Calculated formation energy and volume per atom for crystals of space group C2/m

Below are the calculated formation energy and volume per atom of 12 crystals of space group C2/m. The calculations used PBEsol as implemented in GPAW 26.7.0.

| crystal | formation energy (eV/atom) | volume per atom (Å³) |
|---|---|---|
| Sn2OF5 | −2.31 | 13.997 |
| Rb2K3Cl5 | −1.95 | 27.250 |
| Sr2ZrHfN4 | −1.48 | 14.137 |
| RbAuI3 | −0.85 | 39.202 |
| W3Mo2Si10 | −0.50 | 13.375 |
| FeNiW4B4 | −0.50 | 10.162 |
| HfTaSi4 | −0.50 | 15.350 |
| BaScGa8 | −0.36 | 20.069 |
| MoAs2 | −0.32 | 16.586 |
| W2Mo3 | −0.01 | 15.463 |
| GeSn3 | 0.05 | 24.690 |
| Ga3Ge | 0.05 | 18.223 |

Knowing the formation energy of a crystal in this set says little about its volume per atom.